# Crystals with the half-Heusler structure: density and volume per atom

The workflow computed density and volume per atom for 12 crystals with the half-Heusler structure. It used PET-OMat-S as the method and UPET 0.3.1 as the program. The results are collected in the following table. Unlike the other values, the mean atomic mass requires no calculation. The formula determines it.

| crystal | density (g/cm³) | volume per atom (Å³) | mean atomic mass (u) |
|---|---|---|---|
| PdSiC | 5.988 | 13.5 | 48.8 |
| VFeP | 6.040 | 12.6 | 45.9 |
| AlCuAg | 6.357 | 17.3 | 66.1 |
| MnNiSb | 7.556 | 17.2 | 78.5 |
| MnPdSb | 7.816 | 20.0 | 94.4 |
| HfAlPd | 8.701 | 19.8 | 104.0 |
| InAgAu | 10.056 | 23.1 | 139.9 |
| MnPtSb | 10.217 | 20.1 | 123.9 |
| TiIrSb | 10.223 | 19.6 | 120.6 |
| HfPdGe | 10.266 | 19.3 | 119.2 |
| YPtBi | 10.664 | 25.6 | 164.3 |
| HfPtSi | 11.797 | 18.8 | 133.9 |

- Crystals with a larger volume per atom mostly have a higher mean atomic mass as well.
- MnPdSb and HfPtSi are an example of an exception. Although the volume per atom of MnPdSb is larger, at 20.0 Å³ against 18.8 Å³, its mean atomic mass is lower, at 94.4 u against 133.9 u.
- Averaged over the 3 crystals that contain platinum, the volume per atom is 21.5 Å³. Averaged over the others, it is 18.0 Å³.
- The series MnNiSb 17.2 Å³, MnPdSb 20.0 Å³, MnPtSb 20.1 Å³ replaces one element by the next one down its group. Each step raises the volume per atom.
- For YPtBi, the volume per atom is 25.6 Å³. No other crystal in the table reaches this value. At the other end, VFeP has the smallest volume per atom, 12.6 Å³.